Let's start with the table. It holds the density and density of states near the Fermi level of 7 crystals of space group P2/m, all computed with LDA in VASP.

```
crystal    density (g/cm³)  DOS within 0.2 eV of the Fermi level (states/eV per atom)
TiSnSe2S2             5.09                                                       0.27
AgMo3                10.68                                                       0.73
NbWMo2               12.41                                                       0.46
ReMoC2S2              7.42                                                       0.38
Ni3CuPt2             14.64                                                       1.56
HfNb2VN4              9.70                                                       0.55
RhRu                 12.87                                                       1.01
```

The density of states near the Fermi level spans from 0.27 states/eV per atom for TiSnSe2S2 up to 1.56 states/eV per atom for Ni3CuPt2. If you sort by density, the density of states near the Fermi level tends to climb along with it. It is a tendency, not a strict rule. Not every pair fits. For NbWMo2 the density is 12.41 g/cm³ and for AgMo3 it is 10.68 g/cm³, so NbWMo2 is ahead there. Its density of states near the Fermi level, however, is lower: 0.46 states/eV per atom for NbWMo2, 0.73 states/eV per atom for AgMo3.

One thing to remember about LDA is that its volumes are usually slightly too small and its densities slightly too high.